### Crystals of three elements, computed density and band gap

Calculated density and band gap for 7 crystals of three elements follow. Method: PBEsol, program: unnamed code.

| crystal | structure | density (g/cm³) | band gap (eV) |
|---|---|---|---|
| ThLaZn | Ima2 | 9.24 | 0.0 |
| Ti2PtSi2 | P4/mbm | 7.96 | 0.0 |
| Co3Ni4Cu | P2/m | 9.39 | 0.0 |
| Pb2SeS | P4/nmm | 8.05 | 0.2 |
| Cd6Se5S | P3m1 | 5.53 | 0.6 |
| ZnCN2 | I-42d | 3.36 | 3.5 |
| ZrSiO4 | F-43m | 2.17 | 5.0 |

Density and band gap tend to move in opposite directions: where density is higher, band gap is usually smaller. Compare Pb2SeS and Ti2PtSi2: density is 8.05 g/cm³ and 7.96 g/cm³, band gap is 0.2 eV and 0.0 eV. So Pb2SeS has the higher density but the larger band gap.

As usual for PBEsol, the band gaps here are likely smaller than measured ones.